### Calculated basal-plane lattice thermal conductivity at 300 K and volume per atom for crystals that contain selenium

The table lists the basal-plane lattice thermal conductivity at 300 K and volume per atom of 7 crystals that contain selenium, as calculated with PET-MAD-S 1.6+D3(BJ) in UPET. The mean atomic mass column follows directly from the formula, not from the calculations.

\begin{tabular}{lrrrr}
\hline
crystal & structure & mean atomic mass (u) & basal-plane lattice thermal conductivity at 300 K (W/(m K)) & volume per atom (Å³) \\
\hline
Be2SeS & P-4m2 & 32 & 97 & 15.509 \\
BSe & P-3m1 & 45 & 104 & 15.691 \\
Be8Se5S3 & I-4m2 & 35 & 62 & 15.856 \\
MoSeS & P-6m2 & 69 & 68 & 19.141 \\
BiSeCl & P6\_3mc & 108 & 4 & 29.513 \\
MgCd4Te3Se2 & R3m & 101 & 3 & 31.659 \\
Cd3Te2Se & I-4m2 & 112 & 4 & 32.427 \\
\hline
\end{tabular}

BSe has the highest basal-plane lattice thermal conductivity at 300 K of the table, 104 W/(m K), and MgCd4Te3Se2 the lowest, 3 W/(m K). A tendency is seen for the basal-plane lattice thermal conductivity at 300 K to be lower in crystals whose volume per atom is larger. This does not hold for BSe and Be2SeS. The volume per atom of BSe is larger, 15.691 Å³ against 15.509 Å³, while its basal-plane lattice thermal conductivity at 300 K is higher, 104 W/(m K) against 97 W/(m K). The volume per atom of BSe (15.691 Å³) is close to that of Be8Se5S3 (15.856 Å³), while the basal-plane lattice thermal conductivity at 300 K differs markedly: 104 W/(m K) against 62 W/(m K). Averaged over the 3 crystals that contain sulfur, the basal-plane lattice thermal conductivity at 300 K is 76 W/(m K). Over the other crystals it is 29 W/(m K).